Computed band gaps for a set of crystals of space group Pa-3

The following table reports calculated band gaps for 7 crystals of space group Pa-3, obtained with r2SCAN in the unnamed code. The mean atomic mass listed in the table is not a calculated quantity but follows directly from the chemical formula.

```
crystal	mean atomic mass (u)	band gap (eV)
OsTe2	148.5	0.01
FeS2	40.0	0.93
SiI4	107.1	3.23
HfO2	70.2	4.47
GeI4	116.0	2.35
MgF2	20.8	8.03
PtSb2	146.2	0.02
```

Among the crystals considered, MgF2 has the largest band gap (8.03 eV), whereas OsTe2 has the smallest band gap (0.01 eV). For the majority of entries, a crystal whose mean atomic mass is higher than that of another has a smaller band gap. For SiI4 and FeS2 the trend is reversed: SiI4 has the higher mean atomic mass of the two (107.1 u against 40.0 u), while its band gap is larger (3.23 eV against 0.93 eV).